# Maximum zone-centre phonon frequency without LO shift and density, calculated for crystals that contain antimony

This table holds calculated maximum zone-centre phonon frequency without LO shift and density for 6 crystals that contain antimony. The method was HSE06, and the program was the unnamed code.

| crystal | structure | max. phonon at Γ, no LO shift (cm⁻¹) | density (g/cm³) |
|---|---|---|---|
| AlIn3Sb3N | P3m1 | 520 | 5.5 |
| GaB2SbAs2 | P3m1 | 674 | 5.6 |
| Ga3SbN2 | Cmc2_1 | 594 | 6.4 |
| SnSb | rock salt | 67 | 7.0 |
| InCo4Sn2Sb | I4/mmm | 248 | 8.8 |
| InAu2PdSb | P3m1 | 143 | 11.3 |

Maximum zone-centre phonon frequency without LO shift ranges from 67 cm⁻¹ for SnSb to 674 cm⁻¹ for GaB2SbAs2. Maximum zone-centre phonon frequency without LO shift and density tend to move in opposite directions in this table. GaB2SbAs2 and AlIn3Sb3N go against this tendency. The maximum zone-centre phonon frequency without LO shift of GaB2SbAs2 is 674 cm⁻¹ and that of AlIn3Sb3N is 520 cm⁻¹, but the density of GaB2SbAs2, 5.6 g/cm³, is higher than that of AlIn3Sb3N, 5.5 g/cm³.